# Results for crystals of space group C222 that contain boron: formation energy and volume per atom

Calculations with PBEsol in VASP gave the formation energy and volume per atom of 8 crystals of space group C222 that contain boron, which are listed in the table. Unlike the other columns, the mean atomic mass came from the formula rather than from the calculations.

```
crystal	mean atomic mass (u)	formation energy (eV/atom)	volume per atom (Å³)
Fe3CoB4	33.71	-0.4372	7.75
InBSb2	92.29	0.5131	21.82
YCoNi3B	55.79	-0.4648	11.89
Y2Fe3CoB4	44.75	-0.5301	11.76
YCo2Ni2B	55.83	-0.4104	11.82
B6SbAsP4	32.12	-0.1593	12.83
Y2FeCo3B4	45.37	-0.5991	11.55
Ga4B2SbAsP4	51.76	-0.0575	18.48
```

The volume per atom mostly rose with the formation energy across the table. Against this, Fe3CoB4 had a higher formation energy than Y2Fe3CoB4 (-0.4372 eV/atom and -0.5301 eV/atom), while its volume per atom was smaller (7.75 Å³ and 11.76 Å³).

Not all of these crystals are necessarily obtainable in practice, and some are purely hypothetical. Calculations of this kind did not settle that question.